**Calculated formation energy, volume per atom and density of crystals of three elements**

Calculations with SevenNet-l3i5, performed in SevenNet, provide the formation energy, volume per atom and density of the 14 crystals of three elements gathered in the following table. The column for mean atomic mass is derived from the chemical formula rather than from the calculations.

```
crystal,mean atomic mass (u),formation energy (eV/atom),volume per atom (Å³),density (g/cm³)
Ta3Si2Ge4 (C222),98.84,-0.2955,15.9,10.315
GaBiO3 (C2/m),65.34,-1.3892,13.8,7.853
CuAgSn2 (Pmma),102.21,0.0213,21.6,7.848
ZrHfO4 (Cmmm),55.62,-3.4124,13.0,7.087
CdPbF4 (P4/mmm),65.93,-2.3152,15.8,6.918
BaNi2As2 (I4/mmm),80.91,-0.6796,20.3,6.604
Ba3In2O6 (I4/mmm),67.06,-2.1448,18.1,6.145
GaCuO2 (R-3m),41.32,-1.3303,11.4,6.044
ZrTiN (P4/nmm),51.03,-1.1983,14.4,5.879
ZnAl2Se4 (spinel),62.18,-0.8059,21.8,4.728
Si5Ge6Pb (Cm),65.28,0.0928,23.4,4.624
Mg2InN (R-3m),44.36,-0.4368,17.5,4.201
ZrSi7C8 (P3m1),23.99,-0.1596,11.2,3.549
Al7As4P3 (C2),41.53,-0.5677,22.2,3.107
```

- Among these crystals, Ta3Si2Ge4 has the highest density, at 10.315 g/cm³, while Al7As4P3 has the lowest, at 3.107 g/cm³.
- Crystals with a higher mean atomic mass tend to have a higher density as well.
- Not every pair follows this pattern. Although BaNi2As2 has a higher mean atomic mass than GaBiO3, 80.91 u versus 65.34 u, its density of 6.604 g/cm³ is lower than that of GaBiO3, which is 7.853 g/cm³.
- It may seem surprising that BaNi2As2 is less dense than GaBiO3 while having heavier atoms. The explanation is the volume per atom: 20.3 Å³ for BaNi2As2 against 13.8 Å³ for GaBiO3. As density equals mean atomic mass divided by volume per atom, the extra room settles the comparison.
- A similar mean atomic mass does not guarantee a similar density. For GaBiO3 and Si5Ge6Pb, the mean atomic masses are 65.34 u and 65.28 u, while the densities are 7.853 g/cm³ and 4.624 g/cm³.